## Calculated degree of spin polarisation near the Fermi level and net spin moment per atom of crystals that contain nitrogen

Below are the degree of spin polarisation near the Fermi level and net spin moment per atom of 11 crystals that contain nitrogen. The values come from WC calculations done in GPAW, not from measurement. We did not relax the structures with the same method: that step was done with PBEsol. The mean atomic mass is listed for reference and follows from the formula, not from any calculation.

```
crystal            mean atomic mass (u)  degree of spin polarisation (%)  net moment per atom (μB)
Mg4VN4 (P-43m)                     22.7                              100                     0.111
TaVN2 (P4/mmm)                     65.0                               24                     0.185
MnBeN2 (P6_3/mmc)                  23.0                               98                     0.250
HfTiCrN3 (I4mm)                    53.4                               11                     0.339
HfCrAlN3 (I4mm)                    49.9                               42                     0.400
ZrHfCrN3 (I4mm)                    60.6                                6                     0.412
CrMoN2 (P4/mmm)                    44.0                               10                     0.460
TiCr3N4 (Pm-3m)                    32.5                               51                     0.892
Co4N (Pm-3m)                       49.9                               77                     1.216
Fe3N (P6_322)                      45.4                               32                     1.383
Fe4N (Pm-3m)                       47.5                               27                     1.477
```

Of all entries, Mg4VN4 has the highest degree of spin polarisation near the Fermi level (100 %), while ZrHfCrN3 has the lowest (6 %). As a rule, the degree of spin polarisation near the Fermi level tends to be lower where the mean atomic mass is higher.

Compare HfCrAlN3 and CrMoN2: HfCrAlN3 has a higher mean atomic mass, 49.9 u against 44.0 u, and still its degree of spin polarisation near the Fermi level of 42 % is higher than the 10 % of CrMoN2. Likewise, Co4N has a higher mean atomic mass than Fe3N, at 49.9 u compared with 45.4 u, and still its degree of spin polarisation near the Fermi level is higher, with 77 % for Co4N against 32 % for Fe3N. Splitting the table helps here: 5 crystals contain chromium, with a mean degree of spin polarisation near the Fermi level of 24 %, while the other crystals average 60 %.